## Crystals of space group Imm2: net spin moment per atom and volume per atom

Calculations with PBE in VASP gave the net spin moment per atom and volume per atom of the 7 crystals of space group Imm2 in this table. The formula alone fixes the mean atomic mass, so it is not a result of the calculations.

| crystal | mean atomic mass (u) | net moment per atom (μB) | volume per atom (Å³) |
|---|---|---|---|
| Ca3NiCu2Sn3 | 74 | 0.00 | 22.16 |
| LuCr5Al7 | 48 | 0.00 | 14.94 |
| Ta6V3Fe3B2 | 102 | 0.06 | 14.06 |
| YVFe11 | 58 | 1.56 | 12.80 |
| YCr5Fe7 | 57 | 0.62 | 12.47 |
| Co3Ir | 92 | 1.31 | 11.95 |
| Mn19Fe4C6 | 46 | 0.54 | 9.70 |

As a tendency, the volume per atom is smaller where the net spin moment per atom is larger. YVFe11 breaks this tendency: its net spin moment per atom is larger than that of Mn19Fe4C6 (1.56 μB against 0.54 μB), yet its volume per atom is larger (12.80 Å³ against 9.70 Å³).